**Crystals that contain sulfur: Poisson's ratio, band gap and Young's modulus**

We calculated the Poisson's ratio, band gap and Young's modulus of 16 crystals that contain sulfur with rVV10 in the unnamed code, and the results are listed below. We did not calculate the mean atomic mass. It is simply worked out from the chemical formula.

```
crystal       structure  Poisson's ratio  band gap (eV)  Young's modulus (GPa)  mean atomic mass (u)
W4Te3S5              Cm           0.2338            0.7                     79                106.54
GaTlSeS           P-6m2           0.2982            0.0                     36                 96.28
ZnHg2S3              P1           0.2900            0.9                     40                 93.79
Hg3BiSbS2Cl8         Cm           0.3440            2.7                     28                 85.35
W3MoSe2S6          P3m1           0.2350            0.4                     91                 83.15
TaWS4             P-6m2           0.2687            0.0                     81                 82.17
TiSn2TeSeS4          Cm           0.2742            0.0                     42                 68.90
ZrSeS            P6_3mc           0.2735            0.7                     50                 67.42
GeSeS              P2/m           0.2948            0.0                     47                 61.22
ZrSn3S8           P-3m1           0.2560            0.9                     54                 58.65
Ge4SeS3              Pm           0.2515            1.2                     45                 58.21
ZrHfTi2S8           P-1           0.2375            0.3                     65                 51.83
Ti3TeS5              Cm           0.2968            0.0                     50                 47.94
MnGa2S4           P-3m1           0.2851            0.0                     53                 46.09
CrCoCuS4           P222           0.2993            0.0                     38                 43.25
C4S3Br4             P-1           0.3198            1.0                     16                 42.17
```

Looking down the Poisson's ratio column, the largest value belongs to Hg3BiSbS2Cl8 (0.3440) and the smallest to W4Te3S5 (0.2338). As a rule of thumb, the Young's modulus tends to be lower where the Poisson's ratio is higher. There are exceptions. Not every crystal fits, though. MnGa2S4 has a higher Poisson's ratio than Ge4SeS3 (0.2851 against 0.2515), yet a higher Young's modulus (53 GPa against 45 GPa). Keep in mind that these calculations say nothing about whether every crystal here can be made, and some are known only on paper.